For 15 crystals of space group C2/m that contain sulfur, the table gives the formation energy, density and mean nearest-neighbour distance as calculated with PBEsol in VASP 6.6.1. The column of mean atomic mass is derived from the formula rather than calculated.

| crystal | formation energy (eV/atom) | mean atomic mass (u) | density (g/cm³) | mean nearest-neighbour distance (Å) |
|---|---|---|---|---|
| SnPb5Se3S3 | -0.525 | 124.0 | 7.7 | 2.951 |
| Ag4TeSe2S3 | -0.035 | 81.3 | 7.0 | 2.638 |
| Ge6Te3Se2S | -0.151 | 84.0 | 6.0 | 2.787 |
| Sb4Te3S3 | -0.165 | 96.6 | 5.8 | 2.789 |
| La2FeS2O2 | -2.278 | 61.4 | 5.7 | 2.251 |
| Ti2FeSe2S2 | -1.113 | 53.4 | 5.7 | 2.348 |
| RbCu3S2 | -0.500 | 56.7 | 5.2 | 2.424 |
| Sb2PS2 | -0.181 | 67.7 | 5.1 | 2.436 |
| Ge3Sn2S5 | -0.331 | 61.6 | 4.9 | 2.660 |
| NaCu3S2 | -0.444 | 46.3 | 4.8 | 2.347 |
| MnCr2S4 | -0.698 | 41.0 | 4.3 | 2.344 |
| Sr3Nb4Pb3S16 | -0.994 | 68.0 | 4.3 | 2.400 |
| Sb2S5 | 0.062 | 57.7 | 4.2 | 2.425 |
| Cu2P2S7 | -0.003 | 37.6 | 3.1 | 2.092 |
| Na6LiAgS4 | -0.962 | 31.7 | 2.3 | 2.544 |

The mean nearest-neighbour distance of SnPb5Se3S3, 2.951 Å, is the largest in the table, and that of Cu2P2S7, 2.092 Å, is the smallest. On the whole, the mean atomic mass rises with the mean nearest-neighbour distance, though not in every case. An exception is Na6LiAgS4: its mean nearest-neighbour distance is larger than that of La2FeS2O2 (2.544 Å against 2.251 Å), yet its mean atomic mass is lower (31.7 u against 61.4 u).